# Band gap and volume per atom of crystals that contain magnesium

We calculated the band gap and volume per atom of 15 crystals that contain magnesium. The method was HSE06, and the program was the unnamed code.

```
crystal      structure  band gap (eV)  volume per atom (Å³)
MgSn2Sb2          R-3m          0.000                  28.3
MgCdTe2          P-6m2          0.462                  27.3
MgGeSe3            R-3          0.560                  22.3
Mg2SiGeSe6          R3          1.070                  21.7
MgTe         rock salt          1.078                  26.1
Mg2Cd2TeS3          Cm          1.837                  26.3
MgCu2SiSe4       I-42m          2.014                  22.2
Mg2SbN3         Cmc2_1          2.764                  13.4
MgVO2             C2/m          2.855                   9.6
MgCdS2            P3m1          3.017                  24.1
MgCu2SiS4       Pmn2_1          3.062                  19.0
MgVO3             Cmcm          4.062                  13.8
MgMnF6           Fm-3m          5.035                  13.5
Mg2Zr3TiO10         Cm          5.131                  12.9
BaMgF4          Cmc2_1          9.159                  14.8
```

The table shows a trend. When the volume per atom is larger, the band gap is mostly smaller. MgVO2 and BaMgF4 are a counterexample. With 14.8 Å³ against 9.6 Å³, BaMgF4 has the larger volume per atom. But its band gap is larger: 9.159 eV, against 2.855 eV for MgVO2.